Results for volume per atom and density of crystals that contain lanthanum

The volume per atom and density of 11 crystals that contain lanthanum have been calculated with PBE, using SIESTA. The results are collected in the following table. The values of mean atomic mass were obtained from the formula, not from the calculations.

| crystal | volume per atom (Å³) | density (g/cm³) | mean atomic mass (u) |
|---|---|---|---|
| La2BiO2 (I4/mmm) | 24.16 | 7.13 | 103.8 |
| LaO (zinc blende) | 22.86 | 5.63 | 77.5 |
| LaCu5 (P6/mmm) | 15.86 | 7.97 | 76.1 |
| LaInO3 (R-3c) | 14.67 | 6.83 | 60.3 |
| LaGaO3 (R-3c) | 12.30 | 6.93 | 51.3 |
| La4N2O3 (P-6m2) | 18.50 | 6.30 | 70.2 |
| NaLaSn2O6 (I-42m) | 13.52 | 6.08 | 49.5 |
| La2PdO4 (I4/mmm) | 15.23 | 6.98 | 64.0 |
| La2ScInO6 (P2_1/c) | 14.10 | 6.28 | 53.4 |
| LaCo2B2 (I4/mmm) | 13.31 | 6.95 | 55.7 |
| La3ZnO4 (P-43m) | 22.62 | 5.01 | 68.3 |

The volume per atom ranges from 12.30 Å³ for LaGaO3 to 24.16 Å³ for La2BiO2. A tendency is seen for the mean atomic mass to rise with the volume per atom: a larger volume per atom mostly goes with a higher mean atomic mass. This tendency is not followed by La3ZnO4 and LaCu5. Although La3ZnO4 has the larger volume per atom (22.62 Å³, compared with 15.86 Å³ for LaCu5), its mean atomic mass of 68.3 u is lower than the 76.1 u of LaCu5.